## Calculated minimum direct gap and ionisation energy of films with (001) faces that contain phosphorus

Table contents: minimum direct gap and ionisation energy of 6 films with (001) faces that contain phosphorus, from PBE calculations performed with GPAW 26.7.0.

```
crystal       crystal structure    film  minimum direct gap (eV)  ionisation energy (eV)
AlPO4(001)                 P2_1  13.5 Å                     4.53                     7.8
ZnP2O6(001)                C2/c   9.5 Å                     2.45                     7.3
Na3PSe4(001)            P-42_1c  11.2 Å                     1.53                     5.5
In2AsP(001)               P2_13   3.7 Å                     1.95                     5.4
ZnP2(001)                P2_1/c  11.2 Å                     0.34                     5.1
RuP4(001)                   P-1  11.7 Å                     0.32                     5.0
```

The minimum direct gap of AlPO4(001), 4.53 eV, is the maximum of the set. The minimum, 0.32 eV, belongs to RuP4(001). In most cases the ionisation energy is higher where the minimum direct gap is larger. Compared with Na3PSe4(001), In2AsP(001) has a larger minimum direct gap (1.95 eV against 1.53 eV), while its ionisation energy is lower (5.4 eV against 5.5 eV).